Crystals of space group Cm: formation energy, density and mean nearest-neighbour distance

For 9 crystals of space group Cm, the formation energy, density and mean nearest-neighbour distance were computed at the MACE-MPA-0 level with MACE. The results are collected in the table.

```
crystal       formation energy (eV/atom)  density (g/cm³)  mean nearest-neighbour distance (Å)
Ga3InAs2P2                        −0.344             4.70                               2.4277
Ga5BP3N3                          −0.152             4.72                               1.9774
AlGa2InPN3                        −0.383             5.10                               2.0323
Ge13Sn3                            0.027             5.29                               2.5130
In4TeSe2S                         −0.404             5.30                               2.8222
ScInO3                            −2.637             5.31                               2.0758
Sc2Ge2Te5                         −0.685             5.41                               2.8365
BaSrHfTiO6                        −3.383             6.69                               2.1741
HfSi2GeSn2N8                      −0.406             6.95                               1.9149
```

Where the density is higher, the formation energy is, as a rule, lower. This tendency is not followed by Ge13Sn3 and Ga3InAs2P2. Although Ge13Sn3 has the higher density (5.29 g/cm³ against 4.70 g/cm³), its formation energy is higher (0.027 eV/atom against −0.344 eV/atom). The tendency is likewise not followed by HfSi2GeSn2N8 and ScInO3. The higher density is found for HfSi2GeSn2N8 (6.95 g/cm³, compared with 5.31 g/cm³ for ScInO3), while the formation energy of HfSi2GeSn2N8, −0.406 eV/atom, is higher than that of ScInO3, −2.637 eV/atom. The highest formation energy in the table is found for Ge13Sn3 (0.027 eV/atom), the lowest for BaSrHfTiO6 (−3.383 eV/atom).